Energy of the first bright exciton and refractive index at 589 nm with excitons for elemental crystals

The table lists 9 elemental crystals. For each, it gives the energy of the first bright exciton and refractive index at 589 nm with excitons. The values were calculated with HSE06+BSE in VASP. We did not relax the structures here. That had been done earlier with HSE06+D3.

| crystal | structure | first bright exciton (eV) | refractive index at 589 nm, with excitons |
|---|---|---|---|
| S | P3_221 | 3.0 | 2.60 |
| P | R-3m | 3.6 | 2.36 |
| Kr | fcc | 6.6 | 1.47 |
| Kr | bcc | 6.6 | 1.47 |
| Kr | hcp | 6.6 | 1.45 |
| N | Immm | 7.6 | 1.40 |
| Ar | fcc | 7.7 | 1.39 |
| Ne | fcc | 10.7 | 1.16 |
| He | fcc | 15.3 | 1.15 |

Energy of the first bright exciton and refractive index at 589 nm with excitons tended to move in opposite directions. A higher energy of the first bright exciton usually came with a lower refractive index at 589 nm with excitons. The energy of the first bright exciton ranged from 3.0 eV for S to 15.3 eV for He.